This page collects calculated volume per atom, formation energy and density for 7 crystals of space group R-3m that contain tellurium. The calculations used PBEsol as implemented in GPAW 26.7.0. Mean atomic masses come directly from the formulas, not from the calculations.

<table>
<tr><th>crystal</th><th>volume per atom (Å³)</th><th>formation energy (eV/atom)</th><th>mean atomic mass (u)</th><th>density (g/cm³)</th></tr>
<tr><td>ZnGeTe2</td><td>23.9</td><td>-0.13</td><td>98.30</td><td>6.8</td></tr>
<tr><td>Ga2TeS</td><td>20.8</td><td>-0.31</td><td>74.78</td><td>6.0</td></tr>
<tr><td>GaInTe2</td><td>26.6</td><td>-0.26</td><td>109.94</td><td>6.9</td></tr>
<tr><td>BaBeTe2</td><td>29.2</td><td>-0.61</td><td>100.39</td><td>5.7</td></tr>
<tr><td>CsLaTe2</td><td>41.7</td><td>-1.46</td><td>131.75</td><td>5.3</td></tr>
<tr><td>Hg2TeSe</td><td>25.0</td><td>-0.10</td><td>151.94</td><td>10.1</td></tr>
<tr><td>TlSbTe2</td><td>32.1</td><td>-0.19</td><td>145.34</td><td>7.5</td></tr>
</table>

There is a general tendency for the density to be higher in crystals where the formation energy is higher. ZnGeTe2 goes against this tendency. Its formation energy is higher than that of GaInTe2 (-0.13 eV/atom against -0.26 eV/atom), yet its density is lower (6.8 g/cm³ against 6.9 g/cm³). At the two ends of the density range are Hg2TeSe, with 10.1 g/cm³, and CsLaTe2, with 5.3 g/cm³.